The table below gathers 7 crystals of three elements and gives their band gap and effective electron mass, all calculated with LDA+U in Quantum ESPRESSO.

| crystal | structure | band gap (eV) | electron mass (mₑ) |
|---|---|---|---|
| TiSiO4 | I4_1md | 1.98 | 2.089 |
| MgZn3S4 | P3m1 | 2.34 | 0.184 |
| MgZnSe2 | P6_3mc | 1.65 | 0.127 |
| Zn2SiO4 | spinel | 3.10 | 0.325 |
| Mg2SiO4 | spinel | 5.31 | 0.407 |
| MgZn3Se4 | P3m1 | 1.46 | 0.109 |
| MgZnTe2 | P6_3mc | 1.34 | 0.111 |

As a rule, crystals with a larger effective electron mass here also have a larger band gap, though the pattern is not without exceptions. TiSiO4 and Zn2SiO4 go against the tendency: TiSiO4 has the larger effective electron mass of the two (2.089 mₑ against 0.325 mₑ), while its band gap is smaller (1.98 eV against 3.10 eV). Of all the crystals listed, TiSiO4 has the largest effective electron mass, namely 2.089 mₑ, and MgZn3Se4 the smallest, namely 0.109 mₑ. Averaged over the 3 crystals that contain oxygen, the effective electron mass comes to 0.940 mₑ. The remaining crystals average 0.133 mₑ.